Results for point defects in crystals that contain tantalum: gap between filled and empty levels and distance to the site's neighbours

The table lists the gap between filled and empty levels and distance to the site's neighbours of 18 point defects in crystals that contain tantalum, calculated with r2SCAN+D3(BJ) in the unnamed code.

```
crystal	crystal structure	defect	gap between filled and empty levels (eV)	mean distance to neighbours (Å)
TaTe4	P4/mcc	Nb-doped, cell of 40 atoms	0.000	2.89
K2TaSbO6	Fm-3m	Cl-doped, cell of 40 atoms	0.000	2.30
TaNbP2	Imm2	S-doped, cell of 36 atoms	0.000	2.52
Ba2ScTaO6	P4/mmm	Cl-doped, cell of 40 atoms	0.000	2.42
ScTaO4	P2/c	12.5% Hf	0.000	2.08
K3Ta2NbO9	P4/mmm	F-doped, cell of 60 atoms	0.000	2.18
K3TaO8	I-42m	Ti-doped, cell of 48 atoms	0.114	1.99
Ta2VO6	P4_2/mnm	F-doped, cell of 36 atoms	0.288	2.19
Ba2LaTaO6	R-3	Mo-doped, cell of 40 atoms	0.341	1.98
YTaO4	C2/c	Mo-doped, cell of 24 atoms	0.692	1.87
Ba3SrTa2O9	P6_3/m	Cl-doped, cell of 30 atoms	0.695	3.04
Ta2O5	Cmmm	C-doped, cell of 28 atoms	1.221	2.09
MgTa2O6	Pmn2_1	N-doped, cell of 36 atoms	1.252	2.01
LiTaO3	R3c	Ag-doped, cell of 70 atoms	1.375	2.01
TaGaO4	P2/c	12.5% S	2.240	2.40
TaBiO4	P-1	Se-doped, cell of 24 atoms	2.348	2.54
CaTa4O11	P6_322	V-doped, cell of 32 atoms	2.429	1.91
Li7TaO6	R3	Se-doped, cell of 56 atoms	3.857	2.37
```

Between gap between filled and empty levels and distance to the site's neighbours, the values in the table reveal no clear connection. Although the gap between filled and empty levels of Mo-doped YTaO4 (0.692 eV) is close to that of Cl-doped Ba3SrTa2O9 (0.695 eV), their distances to the site's neighbours differ clearly, at 1.87 Å and 3.04 Å. Taking the 3 crystals that contain potassium as a group, their mean gap between filled and empty levels is 0.038 eV, against 1.116 eV for all others.